### Calculated formation energy and elastic constant C11 across crystals that contain gallium

We run Quantum ESPRESSO with LDA on 9 crystals that contain gallium and report their calculated formation energy and elastic constant C11 in the table.

| crystal | structure | formation energy (eV/atom) | C11 (GPa) |
|---|---|---|---|
| ScGaCu2O4 | P-3m1 | −2.0982 | 230.11 |
| Ga2BP3 | P3m1 | −0.2022 | 193.29 |
| Ga3As2P | I-4m2 | −0.3375 | 153.41 |
| CsGaF4 | I-4m2 | −2.8323 | 53.77 |
| GaInO3 | P6_3/mmc | −2.0682 | 303.35 |
| ZnAlGaSe4 | I-4 | −0.7011 | 68.32 |
| Sc3GaPb | Pm-3m | −0.2251 | 173.85 |
| Sc2Al3GaN6 | P3m1 | −1.5712 | 508.54 |
| GaB2P3 | P3m1 | −0.2081 | 234.52 |

The table places Sc2Al3GaN6 at the top in elastic constant C11, with 508.54 GPa, and CsGaF4 at the bottom, with 53.77 GPa. Across the table, the elastic constant C11 gives no clear guide to the formation energy.